## Computed net spin moments per atom across crystals that contain thallium

We ran r2SCAN calculations in VASP for 12 crystals that contain thallium, and the table shows the resulting net spin moments per atom. Before these calculations, the crystal structures had been relaxed with PBE+U. Mean atomic masses are taken from the formulas and are not part of the calculated output.

```
crystal	structure	net moment per atom (μB)	mean atomic mass (u)
TlFeSe2O8	P321	0.42	45.5
CrTl3F6	Fm-3m	0.30	77.9
SrVTlO4	P2_12_12_1	0.00	58.1
GaTlCo4O7	P6_3/mmc	0.00	47.8
V5Tl3O14	P31m	0.00	49.6
Na2TlFeF6	P2_1/c	0.50	42.0
Mn7TlO12	Im-3	1.30	39.0
V4Tl2O9	C2/m	0.27	50.4
NaMnTlO2	P2_1/c	0.00	62.9
InTlFeO3	Pnma	0.00	70.5
VMnTlF6	P321	0.78	47.1
Tl2Ni2Si2O7	Ama2	0.31	53.4
```

There is a general trend in the table for the mean atomic mass to be lower where the net spin moment per atom is larger. One exception is CrTl3F6. Its net spin moment per atom is larger than that of GaTlCo4O7 (0.30 μB against 0.00 μB), yet its mean atomic mass is higher (77.9 u against 47.8 u). The 3 crystals that contain manganese have a mean net spin moment per atom of 0.69 μB. The others average 0.20 μB.